This memo covers 13 crystals that contain oxygen. For each, Young's modulus, elastic constant C44 and formation energy were calculated with PBEsol, using the unnamed code.

\begin{tabular}{lrrrr}
\hline
crystal & structure & Young's modulus (GPa) & C44 (GPa) & formation energy (eV/atom) \\
\hline
Ce2GdO3 & P-3m1 & 229 & 121.38 & -2.9514 \\
Ti6NO2 & P-31m & 269 & 106.72 & -1.7760 \\
Ba2TiTaO6 & Fm-3m & 268 & 102.30 & -3.1578 \\
TiFePb2O6 & P4/mmm & 232 & 101.04 & -1.7772 \\
HfSnO4 & P-42\_1m & 244 & 96.28 & -2.5926 \\
Sc2O3 & R-3c & 221 & 88.29 & -3.6059 \\
Lu6AlGaO12 & R-3 & 192 & 69.43 & -3.3336 \\
MgZn4O5 & I-4m2 & 112 & 66.17 & -1.6974 \\
LaTaSi2O8 & I-4m2 & 191 & 59.71 & -2.9140 \\
Ca2Ti2O5 & P4/mmm & 186 & 47.86 & -2.9823 \\
LiGaO2 & P4\_12\_12 & 103 & 45.84 & -2.0557 \\
LaScIn2O6 & P-6m2 & 65 & 31.77 & -2.3021 \\
AlInCdO4 & R3m & 107 & 23.51 & -1.9295 \\
\hline
\end{tabular}

Crystals with a higher elastic constant C44 mostly have a higher Young's modulus as well. The trend fails for Ce2GdO3 and Ba2TiTaO6. Of the two, Ce2GdO3 has the higher elastic constant C44, at 121.38 GPa against 102.30 GPa. Yet its Young's modulus of 229 GPa is lower than the 268 GPa of Ba2TiTaO6. For crystals that contain titanium (4 of them), the average Young's modulus is 239 GPa. For the others it is 163 GPa.